A table of density of states near the Fermi level, maximum atomic spin moment and degree of spin polarisation near the Fermi level for crystals that contain nickel

For 8 crystals that contain nickel I ran optB88-vdW calculations in SIESTA 5.4.2 to get the density of states near the Fermi level, maximum atomic spin moment and degree of spin polarisation near the Fermi level. The values are in the table. All structures had already been relaxed with PBE. The calculations here used those structures. The mean atomic mass comes straight from the formula. It is not an output of the calculations.

| crystal | DOS within 0.2 eV of the Fermi level (states/eV per atom) | mean atomic mass (u) | max. spin moment of an atom (μB) | degree of spin polarisation (%) |
|---|---|---|---|---|
| BeFeNi2 (P4/mmm) | 0.53 | 45.6 | 2.614 | 24.37 |
| Fe7Ni (Cmmm) | 0.99 | 56.2 | 2.467 | 13.61 |
| Zr2CoNi2RuSi4 (C222) | 0.53 | 57.2 | 0.372 | 10.35 |
| MnCo2Ni (P4mm) | 1.44 | 57.9 | 1.657 | 4.99 |
| FeNi3 (Cu3Au type) | 0.75 | 58.0 | 2.911 | 60.01 |
| MnFe3Ni3Pd (P4mm) | 0.77 | 63.1 | 3.425 | 52.87 |
| Ni3Ir (R-3m) | 1.81 | 92.1 | 0.648 | 40.56 |
| NiAu (R-3m) | 1.25 | 127.8 | 0.415 | 65.97 |

In this set, NiAu has the highest degree of spin polarisation near the Fermi level: 65.97 %. MnCo2Ni lies at the other end, with 4.99 %. There is a trend here. As the mean atomic mass goes up, the degree of spin polarisation near the Fermi level tends to go up too. Expect some exceptions. Here is a case that breaks the rule. MnCo2Ni has a mean atomic mass of 57.9 u, BeFeNi2 one of 45.6 u. So the mean atomic mass is higher for MnCo2Ni. Its degree of spin polarisation near the Fermi level is 4.99 %, though, and that is lower than 24.37 % for BeFeNi2. Compare MnCo2Ni and FeNi3. Their mean atomic mass is nearly the same: 57.9 u and 58.0 u. Their degree of spin polarisation near the Fermi level is clearly not: 4.99 % and 60.01 %.